**Calculated minimum direct gap and density of crystals of space group P2/m**

Shown below are 12 crystals of space group P2/m with their minimum direct gap and density. All values were calculated with rev-vdW-DF2 using VASP.

```json
[
  {"crystal": "HfPt2SnS8", "minimum direct gap (eV)": 1.072, "density (g/cm³)": 6.33},
  {"crystal": "ZnCdBr4", "minimum direct gap (eV)": 2.811, "density (g/cm³)": 5.05},
  {"crystal": "TiPtS4", "minimum direct gap (eV)": 0.476, "density (g/cm³)": 5.43},
  {"crystal": "NiPtO4", "minimum direct gap (eV)": 0.433, "density (g/cm³)": 8.09},
  {"crystal": "ZrHfSe4", "minimum direct gap (eV)": 0.445, "density (g/cm³)": 6.49},
  {"crystal": "Si3GeO8", "minimum direct gap (eV)": 3.740, "density (g/cm³)": 4.73},
  {"crystal": "SnPbCl4", "minimum direct gap (eV)": 2.468, "density (g/cm³)": 4.28},
  {"crystal": "LaScO3", "minimum direct gap (eV)": 3.071, "density (g/cm³)": 5.48},
  {"crystal": "HfPtS4", "minimum direct gap (eV)": 0.893, "density (g/cm³)": 6.84},
  {"crystal": "CdPbBr4", "minimum direct gap (eV)": 2.899, "density (g/cm³)": 5.51},
  {"crystal": "W2SeS3", "minimum direct gap (eV)": 1.376, "density (g/cm³)": 8.06},
  {"crystal": "SnPbI4", "minimum direct gap (eV)": 1.847, "density (g/cm³)": 5.55}
]
```

There is a tendency for the minimum direct gap to be smaller where the density is higher. The trend does not hold everywhere. Compared with SnPbCl4, LaScO3 has a higher density (5.48 g/cm³ against 4.28 g/cm³), but its minimum direct gap is larger (3.071 eV against 2.468 eV). Of the crystals listed, 3 contain lead. Their mean density is 5.11 g/cm³, while that of the others is 6.28 g/cm³. For TiPtS4 the density is 5.43 g/cm³ and for CdPbBr4 it is 5.51 g/cm³, almost the same. Their minimum direct gap, at 0.476 eV and 2.899 eV, is clearly different.